Below are the change in volume per atom and maximum gap near the Fermi level of 7 point defects in crystals that contain nitrogen. They come from PBEsol calculations in Quantum ESPRESSO 7.5.

```
crystal    crystal structure                                                             defect  change in volume (%)  max. gap near the Fermi level (eV)
Al3B5N8                   Cm                                          S-doped, cell of 32 atoms                  7.21                                0.57
AlGaInN3                P3m1                                                             25% Cd                  3.07                                0.77
MgGa2GeN4               Pmm2  Bi-doped, +2% biaxial strain in the (001) plane, cell of 32 atoms                  2.88                                0.80
AlGa2N3                 P3m1                                                            16.7% O                  2.20                                0.73
Ga3AlN4                 P3m1                                         Mg-doped, cell of 32 atoms                  1.30                                2.30
YAl3N4                    Cm                                                            6.25% C                  0.82                                1.58
BaSrBrN                  R3m                                          O-doped, cell of 28 atoms                 −1.42                                1.40
```

- For maximum gap near the Fermi level, Mg-doped Ga3AlN4 stands at the top with 2.30 eV. S-doped Al3B5N8 stands at the bottom with 0.57 eV.
- Crystals with a larger maximum gap near the Fermi level tend to have a smaller change in volume per atom.
- Compare Mg-doped Ga3AlN4 with O-doped BaSrBrN. The maximum gap near the Fermi level of Mg-doped Ga3AlN4 is larger, at 2.30 eV against 1.40 eV. But its change in volume per atom is larger, at 1.30 % against −1.42 %.